We list 9 crystals that contain hafnium in the table below. Each row shows the minimum direct gap, effective electron mass, mean nearest-neighbour distance and density of one crystal. These values were computed with PBE in the unnamed code.

```
crystal,structure,minimum direct gap (eV),electron mass (mₑ),mean nearest-neighbour distance (Å),density (g/cm³)
ZrHfO4,P2_1,3.8,1.52,2.09,7.747
HfWO5,Pmm2,1.5,0.66,1.89,7.631
SrHfO3,I4/mcm,4.2,0.65,2.20,7.457
ZrHfGe2O8,Cm,3.7,0.62,1.94,5.947
HfSi7C8,R3m,1.1,0.52,1.91,4.379
Ba2SrHf3O9,P4/mmm,3.8,0.49,2.26,7.853
BaSrHf2O6,P4/mmm,3.9,0.49,2.25,7.718
Mg2HfSnO6,R3,3.7,0.40,2.05,6.314
HfSiC2,P6_3mc,1.1,0.33,1.96,7.195
```

- As a rule, a larger mean nearest-neighbour distance goes with a higher density in this table.
- Mg2HfSnO6 and HfWO5 form an exception. Mg2HfSnO6 has the larger mean nearest-neighbour distance of the two, with 2.05 Å against 1.89 Å. Its density, however, is lower, with 6.314 g/cm³ against 7.631 g/cm³.
- Consider the 3 crystals that contain strontium. Their density has a mean of 7.676 g/cm³. The other crystals have a mean density of 6.535 g/cm³.
- The highest density belongs to Ba2SrHf3O9. The lowest density belongs to HfSi7C8.